Below are the maximum zone-centre phonon frequency without LO shift, minimum optical phonon frequency and formation energy of 7 crystals of space group I4mm. These were computed, not measured. We used MACE-MPA-0 as run in MACE. Unlike the other columns, the mean atomic mass was not computed. It was derived from the formula.

```
crystal    max. phonon at Γ, no LO shift (cm⁻¹)  mean atomic mass (u)  min. optical phonon at Γ (cm⁻¹)  formation energy (eV/atom)
In2Ni3Au                                 203.54                100.45                               48                      -0.037
ZrTi3NbN5                                565.02                 39.78                               92                      -1.576
ZrTi3VN5                                 550.55                 35.58                              103                      -1.577
ZrTi3TaN5                                588.28                 48.58                               85                      -1.583
ScBiSeO2                                 485.96                 72.98                               38                      -2.003
HfTiSn2O6                                774.77                 55.98                              -57                      -2.542
Ca3HfTiO7                                763.99                 38.22                             -145                      -3.268
```

A higher formation energy generally went with a lower maximum zone-centre phonon frequency without LO shift. This was a tendency, not a strict rule. ZrTi3NbN5 went against this. Its formation energy was higher than that of ScBiSeO2 (-1.576 eV/atom against -2.003 eV/atom). Yet its maximum zone-centre phonon frequency without LO shift was higher: 565.02 cm⁻¹ against 485.96 cm⁻¹. We followed one group downward: ZrTi3VN5 550.55 cm⁻¹, ZrTi3NbN5 565.02 cm⁻¹, ZrTi3TaN5 588.28 cm⁻¹. The maximum zone-centre phonon frequency without LO shift grew at each step. Among the crystals that contain oxygen, 3 in all, the maximum zone-centre phonon frequency without LO shift averaged 674.91 cm⁻¹. The remaining crystals averaged 476.85 cm⁻¹. A negative phonon frequency in the table was not a real negative value. It stood for an imaginary frequency. Imaginary frequencies indicated that the structure was unstable in this form.